Calculated band gap and effective electron mass of crystals that contain silicon

Using LDA calculations run in VASP, the band gap and effective electron mass were determined for 13 crystals that contain silicon. The results are shown below. The crystal structures used here had been relaxed beforehand with PBE. The column for the mean atomic mass requires no calculation, as its values are determined by the chemical formula alone.

```
crystal     structure  mean atomic mass (u)  band gap (eV)  electron mass (mₑ)
Zn2SiSnN4          Pc                  41.7            1.2                0.18
SiGe4SnN8          P1                  39.2            1.4                0.21
Si4SnC5          Imm2                  29.1            0.9                0.30
HfSi2GeO8       I-4m2                  36.3            1.2                0.36
Si3N4           Fd-3m                  20.0            3.2                0.38
Li2HgSi2O6        R-3                  33.3            1.5                0.42
Li2MgSi2O6        R-3                  17.3            3.4                0.44
SiGeSnO6           P2                  35.0            2.6                0.47
Si2GeO6          C222                  25.0            4.3                0.54
Si2SnO6          C222                  30.1            3.0                0.63
ZrHfSi2O8          P2                  37.8            3.5                1.58
TiSiN2O            Cm                  24.0            1.9                1.76
ZrSiN2O            Cc                  32.7            3.2                2.29
```

Among all entries, the largest effective electron mass is found for ZrSiN2O and the smallest effective electron mass for Zn2SiSnN4, with values of 2.29 mₑ and 0.18 mₑ respectively. The effective electron mass and the band gap broadly rise together. Where the effective electron mass is larger, the band gap is usually larger too. A counterexample is provided by TiSiN2O, whose effective electron mass of 1.76 mₑ is larger than the 0.44 mₑ of Li2MgSi2O6, while its band gap of 1.9 eV is smaller than that of Li2MgSi2O6, which is 3.4 eV. Another such case concerns ZrSiN2O and Si2GeO6. Of the two, ZrSiN2O has the larger effective electron mass, 2.29 mₑ as opposed to 0.54 mₑ. Even so, its band gap is smaller, with 3.2 eV for ZrSiN2O and 4.3 eV for Si2GeO6. For the 9 crystals that contain oxygen, the effective electron mass averages 0.94 mₑ. The remaining entries average 0.27 mₑ.